Calculated elastic constant C12, Young's modulus, Debye temperature and longitudinal speed of sound of crystals of space group Fm-3m

The table lists 15 crystals of space group Fm-3m together with their elastic constant C12, Young's modulus, Debye temperature and longitudinal speed of sound. All values were calculated with MACE-MPA-0 in MACE.

| crystal | C12 (GPa) | Young's modulus (GPa) | elastic Debye temperature (K) | longitudinal speed of sound (km/s) |
|---|---|---|---|---|
| Rb2SeBr6 | 8 | 12.7 | 115.16 | 2.1 |
| Ba2ZrTiSe6 | 36 | 60.4 | 228.92 | 4.0 |
| PrMg3 | 27 | 64.2 | 307.19 | 4.6 |
| FeCu7 | 120 | 121.9 | 334.70 | 4.7 |
| Ba2ZrTiS6 | 36 | 85.1 | 324.18 | 5.1 |
| Sr2SnPbO6 | 68 | 106.9 | 328.71 | 5.2 |
| NaSr2BrO6 | 49 | 128.5 | 457.48 | 5.7 |
| Ni7Pd | 170 | 240.3 | 463.18 | 6.0 |
| NaNdTa2O6 | 106 | 169.5 | 397.84 | 6.0 |
| Ba2TiTaO6 | 100 | 219.2 | 478.59 | 6.1 |
| Ba2AlRuO6 | 114 | 195.0 | 486.11 | 6.2 |
| Sr2RuSnO6 | 89 | 180.7 | 473.74 | 6.2 |
| Ba2ZrTiO6 | 97 | 223.7 | 527.63 | 6.8 |
| Na2TaNbO6 | 77 | 252.5 | 607.73 | 7.6 |
| Ca2AlSbO6 | 104 | 244.1 | 669.64 | 7.9 |

There is a general trend between the elastic constant C12 and the Young's modulus. It is not strict, but a higher elastic constant C12 mostly means a higher Young's modulus. An exception to the trend: FeCu7 has a higher elastic constant C12 than Na2TaNbO6 (120 GPa against 77 GPa), but a lower Young's modulus (121.9 GPa against 252.5 GPa). Of all the crystals, Ni7Pd has the highest elastic constant C12, with 170 GPa. At the other end stands Rb2SeBr6, with 8 GPa.

Not every crystal in this list may be possible to make. Calculations of this kind do not answer that question. Some exist only on paper.